## Computed values of lattice parameter a and density for crystals of space group R-3 that contain oxygen

For 8 crystals of space group R-3 that contain oxygen, the lattice parameter a and density were calculated with rigid-ion Morse using LAMMPS 22 Jul 2025. The results are collected in the following table. The mean atomic mass is derived from the formula alone and does not come from the calculations.

```
crystal    mean atomic mass (u)   a (Å)  density (g/cm³)
MgGeO3                       29  4.9589            4.849
MgSiO3                       20  4.8191            3.602
ZrMnO3                       39  5.4682            5.081
MgSnO3                       38  5.2816            5.539
Ba2Zr7O16                    47  6.4751            5.812
Sc4Ti3O12                    27  5.1682            4.112
Li8TiO6                      13  5.4532            2.582
TiSn3O8                      44  7.0892            6.820
```

Crystals with a higher density tend to have a higher mean atomic mass as well. MgSnO3 and ZrMnO3 run against this tendency. MgSnO3 has the higher density of the two (5.539 g/cm³ against 5.081 g/cm³), yet its mean atomic mass is lower (38 u against 39 u). Although the atoms of ZrMnO3 are heavier, it is the less dense of the two because they occupy more room: the volume per atom is 12.7 Å³ for ZrMnO3 against 11.5 Å³ for MgSnO3. For MgSiO3 3.602 g/cm³, MgGeO3 4.849 g/cm³, MgSnO3 5.539 g/cm³, which differ only by one element taken down its group, the density rises from each member to the next. The density ranges from 2.582 g/cm³ for Li8TiO6 to 6.820 g/cm³ for TiSn3O8.